The table lists the minimum optical phonon frequency, formation energy, lattice parameter a and bulk modulus of 6 crystals of space group P-43m, calculated with PBE+D3(BJ) in CP2K.

```json
[
  {"crystal": "GeSn4C3", "min. optical phonon at Γ (cm⁻¹)": 93.23, "formation energy (eV/atom)": 0.848, "a (Å)": 5.362, "bulk modulus (GPa)": 89.4},
  {"crystal": "Ga4As3P", "min. optical phonon at Γ (cm⁻¹)": 120.22, "formation energy (eV/atom)": -0.344, "a (Å)": 5.638, "bulk modulus (GPa)": 70.7},
  {"crystal": "GePb4C3", "min. optical phonon at Γ (cm⁻¹)": 55.65, "formation energy (eV/atom)": 1.299, "a (Å)": 5.638, "bulk modulus (GPa)": 60.3},
  {"crystal": "In4SbP3", "min. optical phonon at Γ (cm⁻¹)": 59.36, "formation energy (eV/atom)": -0.100, "a (Å)": 6.071, "bulk modulus (GPa)": 56.7},
  {"crystal": "In4As3P", "min. optical phonon at Γ (cm⁻¹)": 40.48, "formation energy (eV/atom)": -0.182, "a (Å)": 6.080, "bulk modulus (GPa)": 56.2},
  {"crystal": "Cd4Te3Se", "min. optical phonon at Γ (cm⁻¹)": 21.87, "formation energy (eV/atom)": -0.394, "a (Å)": 6.450, "bulk modulus (GPa)": 41.6}
]
```

A higher bulk modulus tended to go with a higher minimum optical phonon frequency. Against this, GeSn4C3 had a higher bulk modulus than Ga4As3P (89.4 GPa and 70.7 GPa), while its minimum optical phonon frequency was lower (93.23 cm⁻¹ and 120.22 cm⁻¹). The minimum optical phonon frequency was highest for Ga4As3P, with 120.22 cm⁻¹, and lowest for Cd4Te3Se, with 21.87 cm⁻¹.